# Density of states near the Fermi level and lattice parameter a of crystals of space group P4/nmm that contain silicon: Calculated Values

Calculated with PBE in Quantum ESPRESSO, the density of states near the Fermi level and lattice parameter a of 6 crystals of space group P4/nmm that contain silicon are collected in the table below.

<table>
<tr><th>crystal</th><th>DOS within 0.2 eV of the Fermi level (states/eV per atom)</th><th>a (Å)</th></tr>
<tr><td>LaCoSi</td><td>0.524</td><td>4.045</td></tr>
<tr><td>CaMnSi</td><td>0.716</td><td>3.934</td></tr>
<tr><td>ZrVSi</td><td>0.499</td><td>3.687</td></tr>
<tr><td>NbSiAs</td><td>0.209</td><td>3.511</td></tr>
<tr><td>PdSiGe</td><td>0.461</td><td>3.419</td></tr>
<tr><td>PdSi</td><td>0.252</td><td>3.395</td></tr>
</table>

At 4.045 Å, the lattice parameter a of LaCoSi is the largest in the set, and at 3.395 Å, that of PdSi is the smallest. The lattice parameter a and the density of states near the Fermi level mostly rise together across the table. LaCoSi and CaMnSi run against this tendency: LaCoSi has the larger lattice parameter a (4.045 Å against 3.934 Å), yet its density of states near the Fermi level is lower, 0.524 states/eV per atom against 0.716 states/eV per atom.